### Crystals of space group R-3 that contain iodine: lattice parameter a and band gap

Calculations with PBE+D3(BJ), run in GPAW 26.7.0, provide the lattice parameter a and band gap of the 6 crystals of space group R-3 that contain iodine listed below. The mean atomic mass is obtained from the formula, not from the computational results. With PBE+D3(BJ), band gaps typically come out smaller than measured.

| crystal | a (Å) | band gap (eV) | mean atomic mass (u) |
|---|---|---|---|
| BiI3 | 7.5260 | 2.348 | 147.42 |
| BiSbI6 | 7.4596 | 2.097 | 136.52 |
| YI3 | 7.4295 | 2.638 | 117.40 |
| SbI3 | 7.3899 | 2.006 | 125.62 |
| AsI3 | 7.0872 | 1.978 | 113.91 |
| PI3 | 6.9901 | 1.933 | 102.92 |

As a rule, those crystals whose lattice parameter a is larger also have a mean atomic mass that is higher. An exception is YI3 compared with SbI3. Its lattice parameter a is larger: 7.4295 Å versus 7.3899 Å. Its mean atomic mass is lower: 117.40 u versus 125.62 u. In the series PI3 6.9901 Å, AsI3 7.0872 Å, SbI3 7.3899 Å, BiI3 7.5260 Å, where a single element is replaced by the next one down its group, the lattice parameter a increases at every step.